Crystals of two elements: Debye temperature and Young's modulus

The table lists the Debye temperature and Young's modulus of 10 crystals of two elements. All values were calculated with SevenNet-0 in SevenNet.

```
crystal               elastic Debye temperature (K)  Young's modulus (GPa)
FePd (WC type)                                302.4                 122.25
SnO2 (Pbca)                                   442.9                 164.22
Ga2O3 (R-3c)                                  543.6                 203.63
Ta3Cu2 (I4/mmm)                               177.2                  69.67
Al2Ni (antifluorite)                          434.6                 115.32
ZrP (rock salt)                               412.4                 154.67
Fe3Pt (Cu3Au type)                            229.1                  83.11
SnTe (rock salt)                              213.2                  66.69
CuO (wurtzite)                                255.9                  47.78
Ge3Sn5 (P-43m)                                156.6                  31.70
```

As a rule here, the Debye temperature is higher in crystals whose Young's modulus is higher. Compare Ta3Cu2 with CuO. With 69.67 GPa against 47.78 GPa, Ta3Cu2 has the higher Young's modulus. Its Debye temperature, however, is lower, at 177.2 K against 255.9 K. The Debye temperature ranges from 156.6 K for Ge3Sn5 to 543.6 K for Ga2O3. Crystals that contain oxygen, 3 in all, average 414.1 K in Debye temperature, against 275.1 K for the rest.